# Elastic constant C13 and Poisson's ratio, computed for crystals of four elements

The table below lists elastic constant C13 and Poisson's ratio for 10 crystals of four elements, all calculated with PET-MAD-S 1.6 in UPET 0.3.1.

| crystal | structure | C13 (GPa) | Poisson's ratio |
|---|---|---|---|
| Ta2Nb2MoC5 | R-3m | 204.90 | 0.288 |
| Nb2W2CN | P4mm | 175.95 | 0.280 |
| Ti2MoCN2 | I4/mmm | 111.98 | 0.312 |
| ZrHfGeN | R3m | 108.20 | 0.280 |
| Al3Ga3AsN5 | P3m1 | 91.49 | 0.281 |
| Ti4AlInC2 | P-6m2 | 64.71 | 0.190 |
| BaRh2AsP | I4mm | 44.68 | 0.276 |
| MgPb3Te2Se2 | R3m | 32.75 | 0.294 |
| Al3In3Sb5As | P3m1 | 27.96 | 0.287 |
| RbYCdN2 | P-4m2 | 11.04 | 0.284 |

In this set the Poisson's ratio is highest for Ti2MoCN2 (0.312) and lowest for Ti4AlInC2 (0.190). The Poisson's ratio gives little guide to the elastic constant C13 here. The 3 crystals that contain aluminium have a mean Poisson's ratio of 0.253. The others average 0.288. Close in Poisson's ratio at 0.288 and 0.284, Ta2Nb2MoC5 and RbYCdN2 stand well apart in elastic constant C13, at 204.90 GPa and 11.04 GPa.